Covered here: 8 crystals that contain copper, each with its maximum zone-centre phonon frequency without LO shift and minimum optical phonon frequency as calculated by LDA in CP2K.

| crystal | structure | max. phonon at Γ, no LO shift (cm⁻¹) | min. optical phonon at Γ (cm⁻¹) |
|---|---|---|---|
| GaCuO2 | P4mm | 550.8 | 103 |
| GaCuSe2 | I-42d | 252.4 | 68 |
| AlGaCu2Se4 | I-4 | 350.1 | 67 |
| CuSnO2 | P4mm | 564.6 | 152 |
| CuBiAsCl | P3m1 | 271.3 | 32 |
| ZnNiCu2 | P4/mmm | 272.7 | 171 |
| Al2Cu | P-3m1 | 350.1 | 162 |
| AlCuO2 | P4mm | 844.9 | −340 |

No clear relation between maximum zone-centre phonon frequency without LO shift and minimum optical phonon frequency appears in this table. At 171 cm⁻¹, the minimum optical phonon frequency of ZnNiCu2 is the highest listed. AlCuO2 sits at the other end with −340 cm⁻¹. Sign convention: a negative value in the phonon frequency column marks an imaginary mode, and such a mode means the structure is unstable in this form.